Crystals that contain molybdenum compared by densities of states near the Fermi level

Calculations with PBE in CP2K 2026.2 supplied the densities of states near the Fermi level for the 10 crystals that contain molybdenum listed here. All structures entered the calculations already relaxed, the relaxation having been done with LDA. The column for mean atomic mass stands apart from the others, since it is obtained from the formula alone.

```
crystal           mean atomic mass (u)  DOS within 0.2 eV of the Fermi level (states/eV per atom)
MoSi2 (I4/mmm)                   50.71                                                        0.1
WMo3N4 (P-6m2)                   65.96                                                        0.3
TaWMoP3 (P3m1)                   92.28                                                        0.4
NbWMo (Fmm2)                    124.23                                                        0.5
W2Mo (Cmme)                     154.54                                                        0.5
CaMoS2Cl (I-4m2)                 47.12                                                        0.5
WMo2 (CdI2 type)                125.25                                                        0.6
WMo4 (I4/m)                     113.53                                                        0.6
Ni3Mo (Pmmn)                     68.01                                                        0.8
CsKMoF6 (F-43m)                  42.44                                                        0.8
```

No consistent connection between density of states near the Fermi level and mean atomic mass can be read from these values.